**Computed density of states near the Fermi level and net spin moment per atom across crystals that contain oxygen**

We report the density of states near the Fermi level and net spin moment per atom of 16 crystals that contain oxygen, calculated at the LDA level with Quantum ESPRESSO 7.5. All structures had been relaxed with PBEsol before these calculations. Unlike the other columns, the mean atomic mass follows from the composition.

| crystal | DOS within 0.2 eV of the Fermi level (states/eV per atom) | mean atomic mass (u) | net moment per atom (μB) |
|---|---|---|---|
| ScMnO3 (P6_3/mmc) | 0.1 | 29.58 | 0.73 |
| MnCdO2 (P3m1) | 0.1 | 49.84 | 1.21 |
| NbCrO4 (I-4m2) | 0.2 | 34.82 | 0.49 |
| MnSbO3 (P6_3/mmc) | 0.2 | 44.94 | 0.79 |
| Ba2TaFeO6 (P4/mmm) | 0.2 | 60.74 | 0.39 |
| Sr2VFeO6 (P4/mmm) | 0.3 | 37.80 | 0.30 |
| Ca2TiCrO6 (P4/mmm) | 0.3 | 27.60 | 0.20 |
| TaFePb2O6 (P4/mmm) | 0.3 | 74.72 | 0.35 |
| Ba2TaRuO6 (P4/mmm) | 0.4 | 65.27 | 0.06 |
| SrTi3O6 (P4/mmm) | 0.6 | 32.72 | 0.17 |
| BaTi3O6 (P4/mmm) | 0.6 | 37.69 | 0.16 |
| Ba2VSbO6 (Fm-3m) | 0.6 | 54.34 | 0.20 |
| CoHgO2 (R3m) | 0.7 | 72.88 | 0.11 |
| TiNbO4 (I-4m2) | 0.7 | 34.13 | 0.00 |
| MgCuO2 (P3m1) | 0.7 | 29.96 | 0.06 |
| RuWO5 (I4mm) | 0.7 | 52.13 | 0.00 |

On average, the net spin moment per atom is 0.91 μB for the 3 crystals that contain manganese and 0.19 μB for the others. As a general tendency, the density of states near the Fermi level is lower in crystals whose net spin moment per atom is larger. For SrTi3O6 and Ba2TaRuO6 the pattern is reversed: SrTi3O6 leads in net spin moment per atom (0.17 μB against 0.06 μB), yet its density of states near the Fermi level is higher (0.6 states/eV per atom against 0.4 states/eV per atom).